# Crystals of four elements: mean nearest-neighbour distance and formation energy

The table listed the mean nearest-neighbour distance and formation energy of 16 crystals of four elements, calculated with PBEsol in VASP.

| crystal | structure | mean nearest-neighbour distance (Å) | formation energy (eV/atom) |
|---|---|---|---|
| Al3In2Sb4N | R3m | 2.498 | 0.0699 |
| YTaZnRe | F-43m | 2.847 | 0.0633 |
| SbAsTe2S | Pm | 2.655 | −0.0704 |
| Cd2Hg3Te4Se | C2 | 2.736 | −0.2555 |
| ScGaIn2N4 | I-4m2 | 2.169 | −0.4193 |
| TiTa2W2C5 | Imm2 | 2.172 | −0.4243 |
| Al3GaP2N2 | P3m1 | 2.030 | −0.5597 |
| Zr2TiMoSi8 | Amm2 | 2.525 | −0.5807 |
| RbScH8N4 | P4/n | 1.243 | −0.5891 |
| HfTa8AlC6 | P-6m2 | 2.283 | −0.6015 |
| Sc2AgGeN4 | P-6m2 | 2.032 | −0.6396 |
| Sc5Al2InN8 | Cmm2 | 2.157 | −1.5281 |
| La2HfZnO6 | Fm-3m | 2.168 | −2.9936 |
| MgZrTiO5 | Amm2 | 1.959 | −3.2009 |
| La2MgTiO6 | P4/mmm | 2.065 | −3.2891 |
| BaCaHf2O6 | Pmm2 | 2.147 | −3.4289 |

Crystals with a larger mean nearest-neighbour distance tended to have a higher formation energy as well. An exception was La2HfZnO6: its mean nearest-neighbour distance of 2.168 Å was larger than the 2.030 Å of Al3GaP2N2, yet its formation energy, −2.9936 eV/atom, was lower than that of Al3GaP2N2, −0.5597 eV/atom.

The tendency did not hold for BaCaHf2O6 and RbScH8N4 either. Of the two, BaCaHf2O6 had the larger mean nearest-neighbour distance (2.147 Å, against 1.243 Å for RbScH8N4), and yet the formation energy of BaCaHf2O6, −3.4289 eV/atom, was lower than the −0.5891 eV/atom of RbScH8N4. Al3GaP2N2 and La2MgTiO6 had nearly the same mean nearest-neighbour distance, 2.030 Å and 2.065 Å, but clearly different values of formation energy, −0.5597 eV/atom and −3.2891 eV/atom. Of the crystals listed, YTaZnRe had the largest mean nearest-neighbour distance, 2.847 Å, and RbScH8N4 had the smallest mean nearest-neighbour distance, 1.243 Å.